Results for crystals of space group P-6m2: bulk modulus and lattice parameter a

The table lists the bulk modulus and lattice parameter a of 8 crystals of space group P-6m2, calculated with PBE+D3(BJ) in Quantum ESPRESSO.

```
crystal  bulk modulus (GPa)  a (Å)
InTe                     23   4.32
GaInS2                   31   3.73
InBAsN                   64   3.48
AlBSbN                   70   3.47
GaBAsN                   74   3.29
AlBAsN                   81   3.26
AlBPN                    87   3.16
GeSiC2                   88   3.16
```

Crystals with a higher bulk modulus mostly had a smaller lattice parameter a. Along AlBAsN 81 GPa, GaBAsN 74 GPa, InBAsN 64 GPa, with one element stepping down its group, each step lowered the bulk modulus. Taken as a group, the 3 crystals that contain indium averaged 39 GPa in bulk modulus, the remaining ones 80 GPa.